Values of mean nearest-neighbour distance and density are given for 17 crystals that contain sulfur. They were obtained from PET-MAD-S 1.6 calculations run in UPET. The mean atomic mass is fixed by the formula and does not depend on the calculations.

```
crystal,mean nearest-neighbour distance (Å),density (g/cm³),mean atomic mass (u)
Pb2TeS (P3m1),3.01,7.501,143.51
Cd4TeSe2S (Pmm2),2.63,5.423,95.91
Cd6TeSe4S (Cm),2.64,5.448,95.83
Sn3Se2S (Cmcm),2.77,5.581,91.02
YAuS2 (P3m1),2.54,5.979,87.50
In4TeS3 (Pm),2.58,5.264,85.38
Ag2SnPbS4 (C2/m),2.69,6.536,83.74
Cd4HgS5 (P3m1),2.55,5.275,81.05
MgPbS2 (R-3m),2.74,5.560,73.91
ZnSnSeS (P4/mmm),2.76,5.638,73.78
CdZnS2 (Pmc2_1),2.39,4.503,60.48
HfTiS4 (P-4m2),2.44,4.965,59.10
Mg4Ga2Ag2Se3S5 (P1),2.38,3.761,53.10
Mg3Zn3Se2S4 (R3),2.39,3.454,46.27
Na3SbS4 (I-43m),2.57,2.891,39.87
LiScS2 (R-3m),2.60,2.687,29.00
MgBeS4 (P2_1/c),2.20,2.718,26.93
```

A larger mean nearest-neighbour distance mostly goes with a higher density in these crystals. A deviation: Cd4TeSe2S has mean nearest-neighbour distance 2.63 Å and density 5.423 g/cm³, while YAuS2 has mean nearest-neighbour distance 2.54 Å and density 5.979 g/cm³. Although the mean nearest-neighbour distance of Cd4TeSe2S is larger, its density is lower. A further exception is LiScS2. Its mean nearest-neighbour distance of 2.60 Å is larger than the 2.39 Å of CdZnS2, yet its density of 2.687 g/cm³ is lower than the 4.503 g/cm³ of CdZnS2. Although In4TeS3 and Na3SbS4 nearly agree in mean nearest-neighbour distance, at 2.58 Å and 2.57 Å, their values of density are distinct: 5.264 g/cm³ and 2.891 g/cm³. Extremes of mean nearest-neighbour distance: maximum 3.01 Å (Pb2TeS), minimum 2.20 Å (MgBeS4).